# Crystals that contain nitrogen and their minimum direct gaps

We ran non-SCC DFTB+LJ calculations in DFTB+ 25.1 on 8 crystals that contain nitrogen, and what you see in the table are the resulting minimum direct gaps. Before these calculations, the crystal structures had already been relaxed with rev-vdW-DF2. The mean atomic mass isn't something we calculated. It follows directly from the formula.

| crystal | structure | minimum direct gap (eV) | mean atomic mass (u) |
|---|---|---|---|
| BN | NiAs type | 5.25 | 12.41 |
| BN | P6_3/mmc | 3.40 | 12.41 |
| BN | Fmm2 | 3.84 | 12.41 |
| BN | R3m | 3.95 | 12.41 |
| BN | P-6m2 | 3.94 | 12.41 |
| BN | zinc blende | 9.51 | 12.41 |
| BN | wurtzite | 9.37 | 12.41 |
| BN | rock salt | 5.54 | 12.41 |

Knowing the mean atomic mass of a crystal in this table doesn't really tell you much about its minimum direct gap. For minimum direct gap, the two ends are BN (zinc blende) at 9.51 eV and BN (P6_3/mmc) at 3.40 eV.